This table gives the band gap, volume per atom and maximum zone-centre phonon frequency without LO shift of 11 crystals that contain yttrium. All values were calculated with LDA using CP2K.

```json
[
  {"crystal": "YPO4", "structure": "I4_1/amd", "band gap (eV)": 5.9, "volume per atom (Å³)": 11.5, "max. phonon at Γ, no LO shift (cm⁻¹)": 1060},
  {"crystal": "Y2ScAlO6", "structure": "R-3", "band gap (eV)": 4.4, "volume per atom (Å³)": 10.9, "max. phonon at Γ, no LO shift (cm⁻¹)": 740},
  {"crystal": "YHSe", "structure": "P-6m2", "band gap (eV)": 1.4, "volume per atom (Å³)": 15.5, "max. phonon at Γ, no LO shift (cm⁻¹)": 1137},
  {"crystal": "Y2Se3", "structure": "P-3m1", "band gap (eV)": 0.9, "volume per atom (Å³)": 25.0, "max. phonon at Γ, no LO shift (cm⁻¹)": 213},
  {"crystal": "YInN2", "structure": "P-4m2", "band gap (eV)": 0.6, "volume per atom (Å³)": 16.3, "max. phonon at Γ, no LO shift (cm⁻¹)": 576},
  {"crystal": "Y2InN3", "structure": "I4/mmm", "band gap (eV)": 0.6, "volume per atom (Å³)": 13.5, "max. phonon at Γ, no LO shift (cm⁻¹)": 579},
  {"crystal": "Y2GaInS6", "structure": "P-6m2", "band gap (eV)": 0.2, "volume per atom (Å³)": 22.6, "max. phonon at Γ, no LO shift (cm⁻¹)": 369},
  {"crystal": "Y2BiO2", "structure": "I4/mmm", "band gap (eV)": 0.0, "volume per atom (Å³)": 19.0, "max. phonon at Γ, no LO shift (cm⁻¹)": 559},
  {"crystal": "YSc2N3", "structure": "Immm", "band gap (eV)": 0.0, "volume per atom (Å³)": 11.9, "max. phonon at Γ, no LO shift (cm⁻¹)": 560},
  {"crystal": "YC2", "structure": "I4/mmm", "band gap (eV)": 0.0, "volume per atom (Å³)": 13.0, "max. phonon at Γ, no LO shift (cm⁻¹)": 1689},
  {"crystal": "YAs", "structure": "rock salt", "band gap (eV)": 0.0, "volume per atom (Å³)": 23.0, "max. phonon at Γ, no LO shift (cm⁻¹)": 196}
]
```

The maximum zone-centre phonon frequency without LO shift ranges from 196 cm⁻¹ for YAs to 1689 cm⁻¹ for YC2. In general, the volume per atom is smaller where the maximum zone-centre phonon frequency without LO shift is higher, though not in every case. This does not hold for YHSe and YSc2N3. Although the maximum zone-centre phonon frequency without LO shift of YHSe is higher (1137 cm⁻¹ compared with 560 cm⁻¹), its volume per atom of 15.5 Å³ is larger than the 11.9 Å³ of YSc2N3.